## Calculated density of states near the Fermi level and maximum atomic spin moment of point defects in crystals that contain cobalt

All of the numbers in the following table come from calculations with PBE, run in SIESTA 5.4.2. They give the density of states near the Fermi level and maximum atomic spin moment of 12 point defects in crystals that contain cobalt. The structures used here were not relaxed with the same method but had been relaxed beforehand with PBEsol.

| crystal | crystal structure | defect | DOS within 0.4 eV of the Fermi level (states/eV per atom) | max. spin moment of an atom (μB) |
|---|---|---|---|---|
| Al7Co | P-1 | Mn-doped, cell of 32 atoms | 0.48 | 2.7 |
| Fe2CoNi | P4/mmm | 25% Ga | 0.89 | 2.5 |
| Fe2CoNi2 | I4mm | 25% Al | 1.07 | 2.4 |
| Co23B6 | Fm-3m | Ni-doped, cell of 29 atoms | 1.09 | 1.9 |
| Co2Rh | P3m1 | 25% Ni | 1.09 | 1.9 |
| TaCo2 | cubic Laves | Fe-doped, cell of 24 atoms | 1.35 | 1.7 |
| Co7Cu3 | Amm2 | 7.14% Ni | 0.89 | 1.6 |
| Co2Cu | P-3m1 | Zn-doped, cell of 27 atoms | 0.85 | 1.6 |
| Al4CoRu | R-3m | Co-on-Al antisite (10-fold site), cell of 24 atoms | 0.58 | 1.3 |
| Al4Co2NiAg | Pmmm | 12.5% Au | 0.47 | 0.6 |
| ZrCoNiSi2 | I-4m2 | Ta-doped, cell of 25 atoms | 0.65 | 0.3 |
| TaNbCo4 | F-43m | Ta vacancy, cell of 23 atoms | 1.39 | 0.0 |

For these crystals, the density of states near the Fermi level varies without any clear link to the maximum atomic spin moment. Of all the crystals listed, Mn-doped Al7Co has the largest maximum atomic spin moment (2.7 μB) and the Ta vacancy in TaNbCo4 the smallest (0.0 μB).